### Calculated minimum direct gaps for crystals that contain germanium

The table below lists the minimum direct gaps of 15 crystals that contain germanium, calculated with PBEsol in GPAW 26.7.0. All crystal structures had first been relaxed with PBE, and the calculations were then carried out on those structures. The mean atomic mass in the table is not a result of the calculations but follows directly from the formula.

| crystal | structure | minimum direct gap (eV) | mean atomic mass (u) |
|---|---|---|---|
| Si2GeSnO8 | Pm | 2.0 | 31 |
| Zr3GeO8 | Amm2 | 2.5 | 40 |
| HfGe3O8 | Immm | 1.3 | 44 |
| Ge3Te2S | P-3m1 | 0.3 | 84 |
| SiGeCO6 | P2 | 4.2 | 23 |
| TiCd2GeO6 | R3 | 2.2 | 44 |
| Mg2TiGeO6 | R3 | 3.2 | 27 |
| GeSnO4 | F-43m | 1.8 | 43 |
| Si2GeO6 | C2 | 4.7 | 25 |
| Ge2TeSe | R-3m | 0.2 | 88 |
| Si5Ge7 | P3m1 | 0.5 | 54 |
| HfGeO4 | P2_1 | 4.7 | 53 |
| Sc2GeTe4 | I-4m2 | 0.3 | 96 |
| Si2Ge | P3m1 | 1.1 | 43 |
| Ge2SiN4 | Pm | 2.7 | 33 |

The 3 crystals that contain tellurium have a mean minimum direct gap of 0.3 eV, while the remaining ones average 2.6 eV. In most cases, a crystal with a higher mean atomic mass has a smaller minimum direct gap, though this should be read as a tendency rather than a strict rule. The tendency does not hold for HfGeO4 and Si2GeSnO8. With a higher mean atomic mass (53 u against 31 u), HfGeO4 still has a larger minimum direct gap (4.7 eV against 2.0 eV).